## Data for crystals of space group C2/m: Debye temperature and Young's modulus

Values of Debye temperature and Young's modulus are given for 11 crystals of space group C2/m. They were obtained from SevenNet-l3i5 calculations run in SevenNet. Calculations of this kind do not show whether all of these crystals can be made. Some of them exist only on paper.

```
crystal      elastic Debye temperature (K)  Young's modulus (GPa)
Sc2AlGaInN5                         582.85                 223.68
Hf5MnAs4                            258.47                 125.41
Ag2Sb8O21                           401.59                 139.33
AlGa3Cu4O8                          475.62                 155.87
Al2Ga2GeO8                          640.46                 217.31
ScGaO3                              547.16                 166.08
LaAl2Cu3O6                          459.23                 143.93
Mg2Si2GeO8                          656.44                 172.10
Co2NiSn2S2                          269.31                  78.12
Y6AlGaN8                            502.36                 193.73
Y2Si2Se7                            214.21                  42.03
```

The Young's modulus ranges from 42.03 GPa for Y2Si2Se7 to 223.68 GPa for Sc2AlGaInN5. Crystals with a higher Debye temperature tend to have a higher Young's modulus. A deviation: Mg2Si2GeO8 has Debye temperature 656.44 K and Young's modulus 172.10 GPa, while Sc2AlGaInN5 has Debye temperature 582.85 K and Young's modulus 223.68 GPa. Although the Debye temperature of Mg2Si2GeO8 is higher, its Young's modulus is lower. Crystals that contain gallium (5 in the table) average 191.33 GPa in Young's modulus, against 116.82 GPa for the others.